For 7 crystals that contain sulfur, the effective hole mass and band gap were computed with PBEsol, using VASP. The results are given in the table. Keep in mind that PBEsol usually gives band gaps smaller than the measured values.

| crystal | structure | hole mass (mₑ) | band gap (eV) |
|---|---|---|---|
| BaHfS3 | P3m1 | 0.81 | 1.40 |
| Cs3LaLu2S6 | C2/m | 0.58 | 2.08 |
| Lu2S3 | R-3c | 0.50 | 2.28 |
| Mg2CdSe2S | Cmc2_1 | 0.47 | 2.04 |
| Sn4Se5S3 | P1 | 0.42 | 1.21 |
| MgCd3Se3S | R3m | 0.26 | 0.83 |
| Cd5Se2S3 | I-4m2 | 0.22 | 0.72 |

The effective hole mass and the band gap tend to go together in this table: a larger effective hole mass usually comes with a larger band gap. The trend does not hold for BaHfS3 and Lu2S3. The effective hole mass is 0.81 mₑ for BaHfS3 and 0.50 mₑ for Lu2S3, while the band gap is 1.40 eV and 2.28 eV respectively, so the band gap of BaHfS3 is smaller. The 4 crystals that contain selenium have a mean band gap of 1.20 eV, compared with 1.92 eV for the others.